Calculated work function and density of states near the Fermi level for 17 films with (11-20) faces. Method: r2SCAN+rVV10. Code: VASP. Relaxation was done separately, with PBE.

| crystal | crystal structure | film | work function (eV) | DOS within 0.2 eV of the Fermi level (states/eV per atom) |
|---|---|---|---|---|
| WN(11-20) | WC type | 7.2 Å | 4.7 | 0.546 |
| Ca2N(11-20) | – | 9 Å, Ca at the surface | 2.4 | 0.301 |
| Ba4Ca6N5(11-20) | – | 9 Å, Ba at the surface | 2.3 | 0.333 |
| SrAu2(11-20) | P6/mmm | 12.0 Å | 3.6 | 0.268 |
| MgRuN2(11-20) | R3m | 6.5 Å | 4.0 | 0.411 |
| TiMoN2(11-20) | P-6m2 | 8.6 Å | 4.2 | 0.512 |
| Y2C(11-20) | – | 7 Å, Y at the surface | 2.9 | 0.724 |
| TiS(11-20) | WC type | 4.9 Å | 3.9 | 0.916 |
| NbSiC2(11-20) | R3m | 8.0 Å | 4.1 | 0.249 |
| LuYC(11-20) | – | 7 Å, Lu at the surface | 3.0 | 0.666 |
| ZrNbN2(11-20) | P-6m2 | 7.7 Å | 4.0 | 0.559 |
| TiAs(11-20) | P6_3/mmc | 9.1 Å | 4.3 | 0.740 |
| Bi(11-20) | R-3m | 4.6 Å | 4.2 | 0.300 |
| CrN(11-20) | WC type | 5.4 Å | 4.7 | 0.730 |
| Pd2BiSb(11-20) | P-6m2 | 4.2 Å | 4.1 | 0.549 |
| Al3Ni(11-20) | R-3m | 7.2 Å | 4.4 | 0.451 |
| Zr2CS(11-20) | P6_3/mmc | 3.4 Å | 4.0 | 0.593 |

Sorting by density of states near the Fermi level says little about work function here. Close in density of states near the Fermi level, not in work function. Ca2N(11-20): 0.301 states/eV per atom and 2.4 eV. Bi(11-20): 0.300 states/eV per atom and 4.2 eV.